Calculated values of band gap, heat capacity at 300 K, linear thermal expansion coefficient at 300 K and Young's modulus for crystals of space group P-4m2

This table collects our PBEsol results for the band gap, heat capacity at 300 K, linear thermal expansion coefficient at 300 K and Young's modulus of 10 crystals of space group P-4m2. We run all calculations in VASP 6.6.1.

<table>
<tr><th>crystal</th><th>band gap (eV)</th><th>isobaric heat capacity at 300 K (J/(K·mol of atoms))</th><th>linear thermal expansion at 300 K (×10⁻⁶/K)</th><th>Young's modulus (GPa)</th></tr>
<tr><td>Cu2ICl</td><td>0.712</td><td>24.4</td><td>13</td><td>37.21</td></tr>
<tr><td>Cu2IBr</td><td>0.732</td><td>24.6</td><td>13</td><td>40.15</td></tr>
<tr><td>LuYNi2Sb2</td><td>0.240</td><td>24.2</td><td>10</td><td>160.99</td></tr>
<tr><td>ZrTiNi2Sn2</td><td>0.458</td><td>23.5</td><td>8</td><td>191.52</td></tr>
<tr><td>ZrHfNi2Sn2</td><td>0.440</td><td>23.7</td><td>8</td><td>204.92</td></tr>
<tr><td>ZnCdTe2</td><td>0.825</td><td>24.3</td><td>7</td><td>47.86</td></tr>
<tr><td>Zn2SO</td><td>0.492</td><td>21.7</td><td>6</td><td>94.19</td></tr>
<tr><td>Cd2SeS</td><td>0.684</td><td>23.7</td><td>4</td><td>44.86</td></tr>
<tr><td>GaAl3N4</td><td>3.129</td><td>15.9</td><td>3</td><td>290.04</td></tr>
<tr><td>NbSiC2</td><td>0.000</td><td>18.1</td><td>0</td><td>127.17</td></tr>
</table>

Sorting the rows by Young's modulus shows that the heat capacity at 300 K mostly drops along the way, so a higher Young's modulus tends to mean a lower heat capacity at 300 K. ZrHfNi2Sn2 and NbSiC2 go against this tendency: ZrHfNi2Sn2 has the higher Young's modulus (204.92 GPa against 127.17 GPa), yet its heat capacity at 300 K is higher, 23.7 J/(K·mol of atoms) against 18.1 J/(K·mol of atoms). For the remaining crystals the mean Young's modulus is 97.35 GPa, while for the 3 that contain nickel it is 185.81 GPa. Cu2ICl gives the lowest Young's modulus we find in this table, 37.21 GPa, while GaAl3N4 gives the highest Young's modulus, 290.04 GPa.